The following table holds calculated values of the longitudinal speed of sound, shear modulus and bulk modulus for 18 elemental crystals. The calculations were done with PET-OMAD-S in UPET 0.3.1.

```
crystal  structure  longitudinal speed of sound (km/s)  shear modulus (GPa)  bulk modulus (GPa)
C         P6_3/mmc                               17.51               491.32                 429
Te          P3_121                                3.22                27.01                  33
Ge         diamond                                4.70                39.38                  64
Li             hcp                                5.76                 4.49                  13
Ca          I4/mmm                                4.19                 8.36                  18
Sn         diamond                                3.42                18.45                  42
Se            Pmma                                3.47                12.53                  56
Re             hcp                                4.88               131.12                 331
Si             R-3                                7.22                41.56                  82
Bi           Pm-3m                                2.67                20.62                  46
Mg             fcc                                5.93                16.63                  41
W            Pm-3n                                5.02               133.42                 305
Li            R-3m                                5.81                 4.81                  13
Sc             hcp                                5.10                25.23                  48
Si            Cmcm                                7.92                43.35                  78
Ge          I4/mmm                                4.38                28.49                  57
Sn          P6/mmm                                3.54                27.82                  55
Te          P4/mmm                                2.92                 6.11                  50
```

The shear modulus and the bulk modulus broadly rise together: the crystals with a higher shear modulus mostly have a higher bulk modulus. Against this tendency, Te (P3_121) has a higher shear modulus than Se (27.01 GPa against 12.53 GPa) and still a lower bulk modulus (33 GPa against 56 GPa).